I calculated the distance to the site's neighbours, change in volume per atom and maximum gap near the Fermi level for 10 point defects in crystals that contain tellurium with PBE+D3(BJ), using VASP, and list the results below.

| crystal | crystal structure | defect | mean distance to neighbours (Å) | change in volume (%) | max. gap near the Fermi level (eV) |
|---|---|---|---|---|---|
| In4TeSeS2 | P3m1 | Br-doped, cell of 32 atoms | 2.8436 | 1.45 | 0.304 |
| Ga2TeSe | Cm | Sb-doped, cell of 36 atoms | 2.6297 | −1.15 | 0.493 |
| W4TeS7 | P3m1 | P-doped, cell of 36 atoms | 2.4290 | −0.87 | 0.587 |
| Al3Tl3TeSe5 | Cm | Ge-doped, cell of 36 atoms | 2.7104 | 0.25 | 0.390 |
| Mo2TeSe3 | P3m1 | Ta-doped, cell of 24 atoms | 2.5691 | 0.47 | 0.409 |
| Sb2Te2S | R3m | 7.14% As | 2.7431 | −1.25 | 0.307 |
| ScSbTe2Se | R3m | 14.3% P | 2.5527 | −1.80 | 0.360 |
| TeSe5 | C2 | I-doped, cell of 24 atoms | 2.8430 | 1.50 | 0.247 |
| BiSb3Te4S2 | Cm | Mg-doped, cell of 30 atoms | 2.5635 | −1.45 | 0.394 |
| Mo2TeSe2S | P3m1 | Sb-doped, +1.5% biaxial strain in the (0001) plane, cell of 24 atoms | 2.7788 | −0.74 | 0.209 |

The distance to the site's neighbours ranges from 2.4290 Å for P-doped W4TeS7 to 2.8436 Å for Br-doped In4TeSeS2. Where the distance to the site's neighbours is larger, the maximum gap near the Fermi level tends to be smaller. Sb-doped Ga2TeSe goes against this. Its distance to the site's neighbours is larger than that of ScSbTe2Se with 14.3% P (2.6297 Å against 2.5527 Å), yet its maximum gap near the Fermi level is larger (0.493 eV against 0.360 eV). The 7 crystals that contain selenium have a mean distance to the site's neighbours of 2.7039 Å, against 2.5785 Å for the others.